For 14 crystals of space group R-3 that contain oxygen, the formation energy and effective electron mass were calculated with PBEsol using GPAW 26.7.0, and the results are collected in the following table.

```
crystal     formation energy (eV/atom)  electron mass (mₑ)
Ba8ZrHfO12                     −2.8960                 5.5
Ca3WO6                         −2.8912                 1.5
CaZnC2O6                       −1.9150                 1.0
CaHgC2O6                       −1.6856                 0.9
CaCdC2O6                       −1.8749                 0.9
SnSiO3                         −2.1997                 0.9
ZnCdC2O6                       −1.4496                 0.7
AlInB2O6                       −2.4471                 0.6
In6MoO12                       −1.6958                 0.3
In6WO12                        −1.7549                 0.2
ZnGeO3                         −1.6577                 0.2
Cd2SiGeO6                      −1.6952                 0.2
ZnSnO3                         −1.5976                 0.2
CdSnO3                         −1.5083                 0.2
```

In these crystals, a larger effective electron mass generally goes along with a lower formation energy. Comparing ZnCdC2O6 with In6WO12 shows a departure from the tendency: ZnCdC2O6 has the larger effective electron mass (0.7 mₑ versus 0.2 mₑ) but the higher formation energy (−1.4496 eV/atom versus −1.7549 eV/atom).

For CaZnC2O6 −1.9150 eV/atom, CaCdC2O6 −1.8749 eV/atom, CaHgC2O6 −1.6856 eV/atom, each step down the group of the varying element raises the formation energy. Taking the 4 crystals that contain cadmium as one group, their mean formation energy comes to −1.6320 eV/atom, against −2.0741 eV/atom for all other crystals in the table. The two ends of the range in formation energy are marked by ZnCdC2O6, with −1.4496 eV/atom, and by Ba8ZrHfO12, with −2.8960 eV/atom.